For each of 6 single layers, we calculated the effective electron mass, mean nearest-neighbour distance and band gap with PBE, using GPAW 26.7.0, and the results are collected in the table below.

| crystal | electron mass (mₑ) | mean nearest-neighbour distance (Å) | band gap (eV) |
|---|---|---|---|
| YSnSbTe4 | 0.2 | 3.07 | 0.606 |
| Sc3BiTe4Se2 | 0.5 | 2.84 | 0.744 |
| AlGaIn2Se4 | 0.2 | 2.54 | 1.616 |
| Ga8Te3SeS4 | 0.2 | 2.48 | 1.155 |
| Pt3Se5S | 0.3 | 2.48 | 1.408 |
| SiF4 | 0.6 | 1.69 | 6.601 |

The band gap is largest for SiF4 (6.601 eV) and smallest for YSnSbTe4 (0.606 eV). As a rule, though not without exceptions, the crystals whose mean nearest-neighbour distance is larger have a smaller band gap. Not every pair follows this pattern. Compare AlGaIn2Se4 and Ga8Te3SeS4: AlGaIn2Se4 has the larger mean nearest-neighbour distance, 2.54 Å to 2.48 Å, and still its band gap, 1.616 eV, is larger than the 1.155 eV of Ga8Te3SeS4. If we separate out the 3 crystals that contain tellurium, their band gap averages 0.835 eV, against 3.208 eV for the others.